## A data brief on crystals of space group I4/mmm: density of states near the Fermi level and maximum atomic spin moment

The density of states near the Fermi level and maximum atomic spin moment shown for the following 6 crystals of space group I4/mmm were obtained by calculation, with LDA (VWN) as the method and FLEUR MaX-R8.1 as the code. Before these calculations, all structures were relaxed with PBEsol. Mean atomic masses are derived from the formulas and are not outputs of the calculations.

```
crystal  mean atomic mass (u)  DOS within 0.2 eV of the Fermi level (states/eV per atom)  max. spin moment of an atom (μB)
CoCu2                   62.01                                                       0.89                             1.519
FeCo2Ni                 58.10                                                       1.06                             2.460
Co2NiPt                 92.91                                                       1.16                             1.713
VPt3                   159.05                                                       1.00                             0.000
VRh2Sn                  93.87                                                       0.87                             0.944
Fe3Ni2                  56.98                                                       1.57                             2.643
```

As a rule, the maximum atomic spin moment is smaller where the mean atomic mass is higher, though the trend is not strict. Compare Co2NiPt with CoCu2: the mean atomic mass is 92.91 u for Co2NiPt and 62.01 u for CoCu2, so Co2NiPt has the higher mean atomic mass. Its maximum atomic spin moment, however, is larger, 1.713 μB against 1.519 μB. Taking only the 3 crystals that contain nickel, the maximum atomic spin moment averages 2.272 μB. The remaining crystals average 0.821 μB. Of all entries, VPt3 shows the smallest maximum atomic spin moment, 0.000 μB, while Fe3Ni2 shows the largest, 2.643 μB.